Using the unnamed code at the PBE level, the maximum atomic spin moment and density were obtained for 13 crystals that contain tungsten. They are listed below. The mean atomic mass is not a calculated result. It follows from the formula.

| crystal | structure | mean atomic mass (u) | max. spin moment of an atom (μB) | density (g/cm³) |
|---|---|---|---|---|
| CrW4MoN6 | P1 | 80.6 | 1.820 | 13.3 |
| NbCo3Rh3W | P-4m2 | 95.3 | 0.326 | 11.9 |
| VWO4 | P-42_1m | 49.8 | 0.514 | 7.8 |
| Nb2VWO8 | C2/m | 45.7 | 1.470 | 6.6 |
| V3WO8 | P1 | 38.7 | 1.253 | 6.5 |
| Li2CuWMoO8 | P1 | 37.3 | 0.592 | 5.5 |
| Co3Rh3WMo | P-4m2 | 95.7 | 0.659 | 12.1 |
| Ti3WO8 | P1 | 38.0 | 0.393 | 6.2 |
| Ti3WO8 | Cmmm | 38.0 | 0.143 | 5.8 |
| Nb2WMoO8 | C2/m | 49.5 | 0.496 | 7.1 |
| Co3W | P6_3/mmc | 90.2 | 0.392 | 12.9 |
| Zr3RuW2Si3 | Amm2 | 91.9 | 0.128 | 9.2 |
| Ta2MnCrW2 | C2/m | 139.4 | 0.933 | 14.9 |

In this table the density and the maximum atomic spin moment show no clear relation. Crystals that contain vanadium (3 of them) have an average maximum atomic spin moment of 1.079 μB, and the others one of 0.588 μB. At 1.820 μB, the maximum atomic spin moment of CrW4MoN6 is the largest in the table. That of Zr3RuW2Si3, 0.128 μB, is the smallest.

Whether each of these crystals can be made is not something such calculations reveal, and some are known only on paper.